The data set contains 7 films that contain indium. For each, the electron affinity, band gap and ionisation energy were calculated with rev-vdW-DF2, using VASP. The geometries used here were obtained from an earlier relaxation with PBE.

```
crystal           crystal structure    film  electron affinity (eV)  band gap (eV)  ionisation energy (eV)
In2O3(0001)                    R-3c   7.4 Å                     5.3            1.5                    6.83
LiInTe2(110)                  I-42d   4.6 Å                     4.1            1.6                    5.70
AlIn2AsP2(11-20)               P3m1   8.3 Å                     4.2            1.3                    5.48
InN(10-10)                 wurtzite   6.2 Å                     4.9            0.6                    5.44
In2CS(11-20)                    R3m   7.7 Å                     4.6            0.5                    5.14
In2SbAs(100)                 Pmn2_1   9.1 Å                     4.2            0.6                    4.88
Sc2InN3(001)                   Immm  19.4 Å                     3.6            0.5                    4.03
```

Crystals with a higher ionisation energy tend to have a larger band gap as well, although the relation is not strict. One case that departs from this is In2O3(0001), whose ionisation energy of 6.83 eV exceeds the 5.70 eV of LiInTe2(110), while its band gap of 1.5 eV is smaller than the 1.6 eV of LiInTe2(110). A similar ionisation energy does not imply a similar band gap: AlIn2AsP2(11-20) (5.48 eV, 1.3 eV) and InN(10-10) (5.44 eV, 0.6 eV) are an example.